## Data brief: mean nearest-neighbour distance, transverse speed of sound and density of crystals that contain chlorine

Using UPET 0.3.1, PET-OMAD-S+D3(BJ) calculations were carried out for 13 crystals that contain chlorine. The table holds their calculated mean nearest-neighbour distance, transverse speed of sound and density.

| crystal | mean nearest-neighbour distance (Å) | transverse speed of sound (km/s) | density (g/cm³) |
|---|---|---|---|
| NaLiCl2 (P4/mmm) | 2.641 | 3.06 | 2.3 |
| CaCl2 (fluorite) | 2.834 | 2.43 | 2.6 |
| SrCl2 (fluorite) | 2.955 | 2.21 | 3.3 |
| Mg3Bi2S2Cl8 (C2/m) | 2.579 | 1.88 | 4.0 |
| Mg4AsBr3Cl2 (P-62m) | 2.540 | 1.77 | 3.2 |
| CsRbAgSbCl6 (F-43m) | 2.812 | 1.72 | 3.9 |
| Cd3Bi2S2Cl8 (C2/m) | 2.593 | 1.61 | 5.0 |
| BaCl2 (fluorite) | 3.102 | 1.46 | 3.8 |
| Cs4Pb4BrCl11 (Pm) | 2.922 | 1.38 | 4.9 |
| Cu2BrCl (P-4m2) | 2.295 | 1.35 | 5.2 |
| Cu4Br3Cl (P-43m) | 2.310 | 1.33 | 5.4 |
| Cu4BrCl3 (P-43m) | 2.279 | 1.31 | 4.9 |
| CuCl (zinc blende) | 2.264 | 1.23 | 4.6 |

The highest transverse speed of sound in the table belonged to NaLiCl2 (3.06 km/s), the lowest to CuCl (1.23 km/s). Crystals with a higher density mostly had a lower transverse speed of sound. An exception appeared between Cd3Bi2S2Cl8 and CuCl. The density was 5.0 g/cm³ for Cd3Bi2S2Cl8 and 4.6 g/cm³ for CuCl, but the transverse speed of sound was 1.61 km/s and 1.23 km/s, so the transverse speed of sound of Cd3Bi2S2Cl8 was higher. Down one group of the periodic table, the transverse speed of sound fell steadily: CaCl2 2.43 km/s, SrCl2 2.21 km/s, BaCl2 1.46 km/s.